For 14 crystals that contain manganese, the table gives the net spin moment per atom, volume per atom and formation energy. These are calculated values, obtained with PBE+U in VASP. The mean atomic mass column is derived from the formula and is not a computed property.

| crystal | mean atomic mass (u) | net moment per atom (μB) | volume per atom (Å³) | formation energy (eV/atom) |
|---|---|---|---|---|
| MnZnFe4O8 (F-43m) | 34 | 1.071 | 11.29 | -1.80 |
| CsMn3As5O19 (Cm) | 35 | 0.321 | 15.66 | -1.69 |
| V2MnP2O10 (Fdd2) | 25 | 0.467 | 11.17 | -2.55 |
| RbMnAgF6 (Imma) | 40 | 0.407 | 16.71 | -2.45 |
| Ba6Ti5MnO18 (P3m1) | 47 | 0.100 | 13.53 | -3.36 |
| Sc3MnO6 (Cmc2_1) | 29 | 0.000 | 11.35 | -3.38 |
| Mn11NiO16 (P2) | 33 | 0.107 | 11.65 | -1.98 |
| NaMnTlO4 (Cmcm) | 49 | 0.000 | 14.29 | -1.45 |
| Li3Mn2GaO6 (C2/m) | 25 | 0.000 | 9.54 | -2.20 |
| Li3MnCo3O8 (R-3m) | 25 | 0.200 | 8.93 | -1.79 |
| CaMn5O8 (C2) | 32 | 0.357 | 12.38 | -2.23 |
| MnZnCr4O8 (I-4m2) | 33 | 0.000 | 11.10 | -2.30 |
| ScMnWO6 (C2/c) | 42 | 0.444 | 11.76 | -2.62 |
| LiMnRuO4 (Imma) | 32 | 0.289 | 11.17 | -1.85 |

Knowing the volume per atom of a crystal here tells you little about its net spin moment per atom, because the two do not track each other in any clear way. V2MnP2O10 and MnZnCr4O8 have nearly the same volume per atom (11.17 Å³ and 11.10 Å³), but their net spin moments per atom differ clearly: 0.467 μB against 0.000 μB.